# Values of band gap and effective hole mass for a set of crystals that contain boron

Below are the band gap and effective hole mass of 10 crystals that contain boron, all calculated with AM05 in VASP 6.6.1.

```
crystal    structure  band gap (eV)  hole mass (mₑ)
AlB2PN2        I-4m2          0.830            0.37
Cs2GaBSe6       P2_1          1.738            1.63
B3P2N           Imm2          0.551            0.28
ScAl4BN6        P3m1          2.360            1.07
GaBPN           P3m1          0.483            0.40
YAl4BN6         P3m1          2.091            0.74
AlInB2O6         R-3          4.082            2.62
Al4GaBN6        P3m1          3.589            0.85
GaB2PN2        I-4m2          0.784            0.33
AlBN2           P3m1          4.058            0.84
```

- In terms of band gap, the range runs from 0.483 eV for GaBPN up to 4.082 eV for AlInB2O6.
- Broadly speaking, a crystal with a larger effective hole mass also has a larger band gap, but the pattern is not strict.
- Compare Cs2GaBSe6 with AlBN2. The effective hole mass of Cs2GaBSe6 is larger (1.63 mₑ against 0.84 mₑ), and still its band gap of 1.738 eV is smaller than that of AlBN2, which is 4.058 eV.
- Taking the 4 crystals that contain phosphorus, the mean band gap is 0.662 eV, against 2.986 eV for the rest.